For 8 fluorine-doped crystals I computed the change in volume per atom, gap between filled and empty levels and distance to the site's neighbours with r2SCAN in VASP. The table gives the results.

```
crystal,crystal structure,defect,change in volume (%),gap between filled and empty levels (eV),mean distance to neighbours (Å)
CsH,CsCl type,"F-doped, cell of 32 atoms",-1.3,3.214,3.25
HfO2,P4_2/nmc,"F-doped, cell of 24 atoms",0.3,0.000,2.12
ZrO2,P4_2/nmc,"F-doped, cell of 24 atoms",0.5,0.000,2.17
YScO3,R32,"F-doped, cell of 30 atoms",1.1,0.000,2.38
Mg3BN3,P6_3/mmc,"F-doped, cell of 42 atoms",1.2,1.912,1.97
LiNO3,R-3c,"F-doped, cell of 30 atoms",2.2,1.803,1.84
Li3PO4,Pmn2_1,"F-doped, cell of 32 atoms",2.7,2.242,1.78
Mg3In2SiO8,Cm,"F-doped, cell of 28 atoms",4.3,0.000,1.92
```

There is no clear pattern connecting the gap between filled and empty levels with the distance to the site's neighbours in these data.